# Calculated work function and density of states near the Fermi level of films that contain silicon

The table below contains 18 films that contain silicon, together with their work function and density of states near the Fermi level as calculated in SIESTA with LDA.

```
crystal          crystal structure                     film  work function (eV)  DOS within 0.2 eV of the Fermi level (states/eV per atom)
Si3C(11-20)                   P3m1                   11.8 Å                 4.7                                                        0.2
Cu3Si(100)                       –   7 Å, Cu at the surface                 4.8                                                        0.2
Co2NiSi6(110)                 Immm                    6.1 Å                 5.1                                                        0.3
HfTiNi2Si4(100)                  –   8 Å, Hf at the surface                 4.1                                                        0.4
NiPdSi2(100)                  P2_1                   13.5 Å                 5.0                                                        0.4
Ti3Si2Ge10(001)                  –  11 Å, Si at the surface                 4.8                                                        0.4
Ni4Si3Ge(100)                    –  10 Å, Ge at the surface                 4.7                                                        0.4
ZrPtSi2(100)                Pmn2_1                    4.1 Å                 4.5                                                        0.5
ZrNiSi2(010)                Pmn2_1                   11.4 Å                 3.2                                                        0.5
NiSi(001)                     Pnma                    8.4 Å                 4.5                                                        0.5
Zn2GaNi4Si(110)                  –   8 Å, Si at the surface                 4.7                                                        0.6
SrSi(100)                        –   9 Å, Sr at the surface                 2.3                                                        0.7
SrCaSi2(100)                     –   9 Å, Ca at the surface                 2.8                                                        0.7
TiSi2(001)                    Fddd                    6.4 Å                 3.8                                                        0.9
Zr3Si2(100)                      –  11 Å, Si at the surface                 3.3                                                        1.0
Zr9Ga2Si4(100)                   –  11 Å, Ga at the surface                 3.5                                                        1.0
SrScSi2(100)                     –   9 Å, Sc at the surface                 3.7                                                        1.1
SrZrSi2(100)                     –   9 Å, Zr at the surface                 4.0                                                        1.2
```

The work function ranges from 2.3 eV for SrSi(100) to 5.1 eV for Co2NiSi6(110). Crystals with a higher density of states near the Fermi level tend to have a smaller work function. An exception is found in SrZrSi2(100) and SrSi(100): although the density of states near the Fermi level of SrZrSi2(100) is higher (1.2 states/eV per atom against 0.7 states/eV per atom), its work function is larger than that of SrSi(100) (4.0 eV against 2.3 eV). Similarly, NiPdSi2(100) and Si3C(11-20) do not conform. The density of states near the Fermi level of NiPdSi2(100), 0.4 states/eV per atom, is higher than the 0.2 states/eV per atom of Si3C(11-20). Even so, the work function of NiPdSi2(100) (5.0 eV) is larger than that of Si3C(11-20) (4.7 eV). Among the crystals listed, 4 contain strontium. Their mean work function is 3.2 eV, compared with 4.3 eV for the rest.